Maximum atomic spin moments across crystals of space group P2/m

Calculations with r2SCAN in VASP 6.6.1 supplied the maximum atomic spin moments shown for the 8 crystals of space group P2/m in this table. The mean atomic mass in the table is not a calculated result but follows directly from the chemical formula.

```
crystal	max. spin moment of an atom (μB)	mean atomic mass (u)
MnGaSe2I	4.4	81.90
Al5CoCu3	1.6	42.72
Ti2NbVS8	1.6	41.34
MnGaTe2I	4.4	101.35
Zr6HfVN8	2.0	55.55
CoCuPd2O4	0.8	49.91
MnGaS2I	4.3	63.14
Ta3VO8	2.3	60.15
```

There is a broad tendency for the mean atomic mass to follow the maximum atomic spin moment, so that a larger maximum atomic spin moment mostly comes with a higher mean atomic mass. Among the crystals that break the pattern are Ti2NbVS8 and CoCuPd2O4, where a larger maximum atomic spin moment for Ti2NbVS8 (1.6 μB against 0.8 μB) goes with a lower mean atomic mass (41.34 u against 49.91 u). A mean maximum atomic spin moment of 4.4 μB is found for the 3 crystals that contain gallium, compared with 1.7 μB for all other entries.